# Crystals of space group P-31m, with lattice parameter c and volume per atom

Given below are lattice parameter c and volume per atom of 11 crystals of space group P-31m, as calculated with r2SCAN+D3(BJ) using VASP 6.6.1.

| crystal | c (Å) | volume per atom (Å³) |
|---|---|---|
| AlSnTe3 | 7.33 | 32.2 |
| InGeTe3 | 7.22 | 31.9 |
| AlPbTe3 | 6.63 | 31.5 |
| InSiTe3 | 7.22 | 31.3 |
| AlGeTe3 | 7.16 | 29.7 |
| HfNb2Te6 | 6.80 | 27.7 |
| SrBi2S6 | 6.48 | 27.6 |
| MgCd2Cl6 | 5.82 | 23.8 |
| Pt2SnS6 | 5.68 | 20.8 |
| Ti2SnS6 | 5.78 | 20.5 |
| CaAs2O6 | 5.06 | 11.4 |

A tendency is seen: as the lattice parameter c rises, the volume per atom mostly rises with it. The trend is not followed by AlGeTe3 and AlPbTe3. The lattice parameter c of AlGeTe3 is larger (7.16 Å, against 6.63 Å for AlPbTe3), while the volume per atom of AlGeTe3, at 29.7 Å³, is smaller than the 31.5 Å³ of AlPbTe3.

The volume per atom ranges from 11.4 Å³ for CaAs2O6 to 32.2 Å³ for AlSnTe3. Averaged over the 6 crystals that contain tellurium, the volume per atom is 30.7 Å³. Over the remaining crystals it is 20.8 Å³. No monotonic trend in volume per atom is found down the group: AlGeTe3 29.7 Å³, AlSnTe3 32.2 Å³, AlPbTe3 31.5 Å³.